Distance to the site's neighbours and change in volume per atom across point defects in crystals that contain nitrogen

For 16 point defects in crystals that contain nitrogen, the table gives the distance to the site's neighbours and change in volume per atom as calculated with PET-OMat-S+D3(BJ) in UPET.

```
crystal     crystal structure                      defect  mean distance to neighbours (Å)  change in volume (%)
Mg3VN3                   Cmcm   S-doped, cell of 28 atoms                            2.172                  4.51
Al2GaIn3N6                 Cm  As-doped, cell of 48 atoms                            2.381                  3.04
NaNO3                     R32  Si-doped, cell of 45 atoms                            1.576                  2.43
Al5GaN6                    R3  Pb-doped, cell of 48 atoms                            2.144                  1.70
AgBC4N4                 P-43m  Se-doped, cell of 40 atoms                            1.652                  1.31
Sc3InN4                  P2/c  Pb-doped, cell of 32 atoms                            2.361                  1.16
Al2InN3                Cmc2_1                     5.56% C                            1.924                  1.13
AlIn2N3                  P3m1  Ge-doped, cell of 24 atoms                            1.994                  1.03
BN                   wurtzite   C-doped, cell of 36 atoms                            1.569                  0.95
AlN                  wurtzite  Ir-doped, cell of 48 atoms                            2.059                  0.76
Ga5InN6                    R3                      10% Zn                            2.023                  0.56
Si2GeN4                   R3m   O-doped, cell of 28 atoms                            1.969                 -0.06
Sc4AlN5                  R-3m   O-doped, cell of 40 atoms                            2.247                 -0.22
Ga2AsN                   P3m1                    12.5% Ge                            2.378                 -0.60
GaAl3N4                 Pm-3m   O-doped, cell of 32 atoms                            2.094                 -0.66
AlGaIn2N4                P3m1  Ge-doped, cell of 48 atoms                            1.892                 -1.11
```

S-doped Mg3VN3 tops the table in change in volume per atom with 4.51 %, while Ge-doped AlGaIn2N4 is at the bottom with -1.11 %. No clear trend connects distance to the site's neighbours with change in volume per atom in this table. The distance to the site's neighbours of S-doped Mg3VN3 and of Pb-doped Al5GaN6 is almost equal, 2.172 Å and 2.144 Å, yet the change in volume per atom differs clearly, 4.51 % against 1.70 %.